# Computed volume per atom and formation energy for crystals that contain oxygen

For this table we took 8 crystals that contain oxygen and ran MACE-MPA-0+D3(BJ) calculations in MACE 0.3.16 to get their volume per atom and formation energy. Mean atomic mass was taken straight from the formula rather than from the calculations.

| crystal | structure | mean atomic mass (u) | volume per atom (Å³) | formation energy (eV/atom) |
|---|---|---|---|---|
| MgZnH4O4 | C2/m | 15.77 | 8.1 | -1.6350 |
| LiNbO3 | R3c | 29.57 | 10.8 | -2.6755 |
| Si3GeSn4O16 | Pmm2 | 36.99 | 10.3 | -2.1848 |
| KCuO | I4/mmm | 39.55 | 19.5 | -1.0654 |
| NbCuO3 | Cc | 40.89 | 11.4 | -1.9397 |
| In2CdO4 | spinel | 58.01 | 14.2 | -1.6661 |
| K2HgO2 | I4/mmm | 62.16 | 21.7 | -1.2532 |
| Ba2YTaO6 | Fm-3m | 64.05 | 15.3 | -3.3979 |

When we lined up volume per atom against mean atomic mass, the crystals with a larger volume per atom mostly had a higher mean atomic mass too, though not in every case. Take KCuO and In2CdO4. KCuO had a larger volume per atom (19.5 Å³ vs. 14.2 Å³) but a lower mean atomic mass (39.55 u vs. 58.01 u), which went against the trend. Looking down the volume per atom column, K2HgO2 came out on top with 21.7 Å³, while MgZnH4O4 was at the other end with 8.1 Å³.